## Calculated shear modulus, elastic constant C33, elastic constant C13 and minimum direct gap for crystals that contain sulfur

The table below lists the shear modulus, elastic constant C33, elastic constant C13 and minimum direct gap of 6 crystals that contain sulfur, which I calculated with HSE06+D3 in VASP.

| crystal | structure | shear modulus (GPa) | C33 (GPa) | C13 (GPa) | minimum direct gap (eV) |
|---|---|---|---|---|---|
| AlSiPS | P3m1 | 20 | 24.55 | 7 | 2.87 |
| ScSiS3 | P-31m | 16 | 21.13 | 4 | 1.99 |
| AlGePS | P3m1 | 20 | 24.33 | 8 | 2.73 |
| AlSnPS | P3m1 | 17 | 23.65 | 9 | 1.82 |
| ZrS2 | CdI2 type | 21 | 23.85 | 5 | 2.57 |
| CSO | R3m | 3 | 21.75 | 1 | 6.37 |

- The shear modulus ranged from 3 GPa for CSO up to 21 GPa for ZrS2.
- There was a general tendency for a higher shear modulus to go with a higher elastic constant C33.
- This did not hold for ZrS2 compared with AlSiPS. With a higher shear modulus of 21 GPa against 20 GPa, ZrS2 still had a lower elastic constant C33, 23.85 GPa against 24.55 GPa.
- Taking only the 3 crystals that contain phosphorus, I got a mean shear modulus of 19 GPa. The others gave a mean of 13 GPa.